### Table of formation energy and density of states near the Fermi level for crystals of space group C2

The table holds formation energy and density of states near the Fermi level for 12 crystals of space group C2. The values come from r2SCAN calculations run in the unnamed code. The mean atomic mass column follows directly from each formula.

```
crystal       formation energy (eV/atom)  DOS within 0.2 eV of the Fermi level (states/eV per atom)  mean atomic mass (u)
Si3C                                0.43                                                      0.239                    24
Si3Sn                               0.28                                                      0.122                    51
TiNiSi2Ge2                         -0.02                                                      0.478                    51
AlGaCu2Se2O2                       -1.07                                                      0.029                    52
ZrNiSi2Ge2                         -0.01                                                      0.475                    59
NbNiSi2Ge2                          0.08                                                      0.560                    59
TiTaSi3Ge                          -0.43                                                      0.246                    64
CoPd5C2                             0.20                                                      0.496                    77
AuPd5C2                             0.24                                                      0.309                    94
Cu4AuSn                             0.02                                                      0.255                    95
Hg2Ge2Sb3P                          0.07                                                      0.022                   118
AgAuSn3                             0.05                                                      0.353                   132
```

In this table, formation energy and mean atomic mass show no clear relation. Formation energy ranges from -1.07 eV/atom for AlGaCu2Se2O2 to 0.43 eV/atom for Si3C. Mean formation energy: 0.29 eV/atom for the 3 crystals that contain carbon, -0.11 eV/atom for the rest.